**Table of density of states near the Fermi level and surface energy for films that contain germanium**

Listed here are 10 films that contain germanium with their density of states near the Fermi level and surface energy, all calculated with PBEsol using VASP 6.6.1.

| crystal | crystal structure | film | DOS within 0.2 eV of the Fermi level (states/eV per atom) | surface energy (J/m²) |
|---|---|---|---|---|
| Ge4SnC(11-20) | P3m1 | 7.7 Å | 0.332 | 0.456 |
| BaGe2(110) | I4_1/amd | 8.4 Å | 0.426 | 0.611 |
| PtGe4(101) | P4/nbm | 3.8 Å | 0.288 | 0.723 |
| NiPtSiGe(110) | P4mm | 7.1 Å | 0.365 | 0.821 |
| TiPtGe2(010) | Pmc2_1 | 12.9 Å | 0.727 | 1.529 |
| TiSiGe(100) | C2/m | 6.9 Å | 0.516 | 1.608 |
| MnAlGe(100) | P4/nmm | 9.6 Å | 0.563 | 1.649 |
| TiGe2(001) | Fddd | 10.9 Å | 0.721 | 1.750 |
| Ta3SiGe5(001) | C2 | 13.4 Å | 0.634 | 1.979 |
| NbWSi2Ge2(010) | Cm | 8.2 Å | 0.604 | 2.477 |

Crystals with a higher surface energy tend to have a higher density of states near the Fermi level as well. Compare NbWSi2Ge2(010) with TiPtGe2(010): the surface energy is 2.477 J/m² for NbWSi2Ge2(010) and 1.529 J/m² for TiPtGe2(010), so higher for NbWSi2Ge2(010), whereas the density of states near the Fermi level of NbWSi2Ge2(010), 0.604 states/eV per atom, is lower than that of TiPtGe2(010), 0.727 states/eV per atom.